For 13 crystals that contain tungsten, the volume per atom and formation energy were calculated with PBE+D3(BJ), using GPAW, and are collected in the table that follows. The mean atomic mass is given for reference. It is determined by the formula rather than by the calculations.

\begin{tabular}{lrrrr}
\hline
crystal & structure & volume per atom (Å³) & formation energy (eV/atom) & mean atomic mass (u) \\
\hline
VWS4 & C2/m & 16.902 & -0.97 & 61 \\
WMoS4 & Pmn2\_1 & 17.583 & -0.81 & 68 \\
W3MoSe2S6 & P3m1 & 17.922 & -0.87 & 83 \\
Ti2NbWS8 & P-6m2 & 18.123 & -1.16 & 52 \\
V2W2Se5S3 & Pm & 18.500 & -0.74 & 80 \\
WSeS & P3m1 & 18.543 & -0.75 & 98 \\
Re2W2Se5S3 & P3m1 & 18.553 & -0.46 & 103 \\
WAsBr & P3m1 & 19.434 & 0.06 & 113 \\
NbWMo2Se8 & P-6m2 & 20.053 & -0.69 & 92 \\
NbWSe4 & C2/m & 20.359 & -0.70 & 99 \\
WSe2 & Pmn2\_1 & 20.362 & -0.46 & 114 \\
W3SnSe7S & P3m1 & 20.591 & -0.42 & 105 \\
W3MoTe4Se4 & Pmm2 & 22.113 & -0.35 & 123 \\
\hline
\end{tabular}

The volume per atom is largest for W3MoTe4Se4, which reaches 22.113 Å³, and smallest for VWS4, which has 16.902 Å³. On the whole, crystals with a higher mean atomic mass also have a larger volume per atom. Consider, as a counterexample, WMoS4 and Ti2NbWS8. The mean atomic mass is 68 u for WMoS4 and 52 u for Ti2NbWS8, whereas the volume per atom is 17.583 Å³ and 18.123 Å³, so the volume per atom of WMoS4 is smaller despite its higher mean atomic mass. If we separate the 8 crystals that contain sulfur from the rest, we find a mean volume per atom of 18.340 Å³ for them and of 20.464 Å³ for the others.